Electron affinity and minimum direct gap across films with (11-20) faces

Using GPAW with PBEsol, we computed the electron affinity and minimum direct gap of 9 films with (11-20) faces. The table summarizes the results. The structures had been relaxed beforehand with PBE.

<table>
<tr><th>crystal</th><th>crystal structure</th><th>film</th><th>electron affinity (eV)</th><th>minimum direct gap (eV)</th></tr>
<tr><td>Si3Sn(11-20)</td><td>R3m</td><td>8.1 Å, H-capped</td><td>3.4</td><td>1.2</td></tr>
<tr><td>AlGa2P3(11-20)</td><td>P3m1</td><td>7.8 Å</td><td>4.3</td><td>1.5</td></tr>
<tr><td>GaInAsP(11-20)</td><td>P3m1</td><td>8.3 Å</td><td>3.8</td><td>1.4</td></tr>
<tr><td>MgZnO2(11-20)</td><td>P3m1</td><td>6.6 Å</td><td>3.8</td><td>2.2</td></tr>
<tr><td>Si3Ge(11-20)</td><td>P3m1</td><td>3.9 Å, H-capped</td><td>2.6</td><td>3.3</td></tr>
<tr><td>MgBeO2(11-20)</td><td>P3m1</td><td>6.1 Å</td><td>2.2</td><td>3.5</td></tr>
<tr><td>GaAlN2(11-20)</td><td>P3m1</td><td>6.3 Å</td><td>3.7</td><td>2.2</td></tr>
<tr><td>ZnCdHgSe3(11-20)</td><td>P3m1</td><td>8.6 Å</td><td>4.5</td><td>1.1</td></tr>
<tr><td>Cd2Hg2SeS3(11-20)</td><td>P3m1</td><td>6.4 Å</td><td>4.4</td><td>1.6</td></tr>
</table>

Crystals with a larger minimum direct gap tend to have a smaller electron affinity. Compare Cd2Hg2SeS3(11-20) and Si3Sn(11-20): Cd2Hg2SeS3(11-20) has the larger minimum direct gap, 1.6 eV against 1.2 eV, yet its electron affinity of 4.4 eV is larger than the 3.4 eV found for Si3Sn(11-20). Of all entries, ZnCdHgSe3(11-20) has the largest electron affinity, at 4.5 eV, and MgBeO2(11-20) the smallest, at 2.2 eV.